# Overview of the minimum direct gap and lattice parameter a of crystals of space group I-4

Using the unnamed code with r2SCAN+D3(BJ), I obtained the minimum direct gap and lattice parameter a of 8 crystals of space group I-4, listed in the table below.

```
crystal     minimum direct gap (eV)   a (Å)
Al2GaInN4                     2.608  4.5533
Mg2SiGeN4                     4.203  4.6240
Ca2SiGeN4                     4.391  5.3198
Sr2SiGeN4                     4.186  5.5258
Ba2SiGeN4                     3.020  5.6664
InAgGeSe4                     1.395  5.7767
LiIn2AgSe4                    1.322  6.0343
Ga2CdTe4                      1.673  6.1616
```

In this set, the minimum direct gap is largest for Ca2SiGeN4 and smallest for LiIn2AgSe4. The minimum direct gap and the lattice parameter a mostly move in opposite directions in this table: a larger minimum direct gap usually goes with a smaller lattice parameter a. The tendency does not hold for Ca2SiGeN4 and Al2GaInN4. The minimum direct gap of Ca2SiGeN4 is larger (4.391 eV, against 2.608 eV for Al2GaInN4). Its lattice parameter a is larger (5.3198 Å, against 4.5533 Å). Replacing one element by the elements below it in the same group does not change the minimum direct gap in one direction, as the series Mg2SiGeN4 4.203 eV, Ca2SiGeN4 4.391 eV, Sr2SiGeN4 4.186 eV, Ba2SiGeN4 3.020 eV shows. I find a mean minimum direct gap of 3.682 eV for the 5 crystals that contain nitrogen, and 1.463 eV for the rest.